# Crystals that contain indium, calculated elastic constant C11 and maximum zone-centre phonon frequency without LO shift

The elastic constant C11 and maximum zone-centre phonon frequency without LO shift below were calculated for 8 crystals that contain indium with PBEsol+D3(BJ), using SIESTA 5.4.2.

| crystal | structure | C11 (GPa) | max. phonon at Γ, no LO shift (cm⁻¹) |
|---|---|---|---|
| In2O3 | R-3c | 278 | 587 |
| AlIn5P6 | P3m1 | 119 | 442 |
| InP | wurtzite | 115 | 340 |
| GaInS2 | R3m | 97 | 339 |
| InP | zinc blende | 96 | 311 |
| GaInSe2 | R3m | 81 | 276 |
| InAs | wurtzite | 96 | 224 |
| InAs | zinc blende | 84 | 222 |

Crystals with a higher maximum zone-centre phonon frequency without LO shift mostly have a higher elastic constant C11 as well. GaInSe2 and InAs (wurtzite) break the pattern. The maximum zone-centre phonon frequency without LO shift of GaInSe2 is higher (276 cm⁻¹ against 224 cm⁻¹), but its elastic constant C11 is lower (81 GPa against 96 GPa). Maximum zone-centre phonon frequency without LO shift ranges from 222 cm⁻¹ for InAs (zinc blende) to 587 cm⁻¹ for In2O3.